The table below gives the minimum optical phonon frequency and lattice parameter c of 6 crystals of space group I-42d that contain selenium, calculated with PBE in the unnamed code.

```
crystal  min. optical phonon at Γ (cm⁻¹)  c (Å)
AlAgSe2                               28  11.12
LiInSe2                               63  11.86
GaCuSe2                               62  11.26
InAgSe2                               28  12.07
InCuSe2                               57  11.81
KInSe2                                42   9.64
```

The lattice parameter c does not follow the minimum optical phonon frequency in any clear way across this set.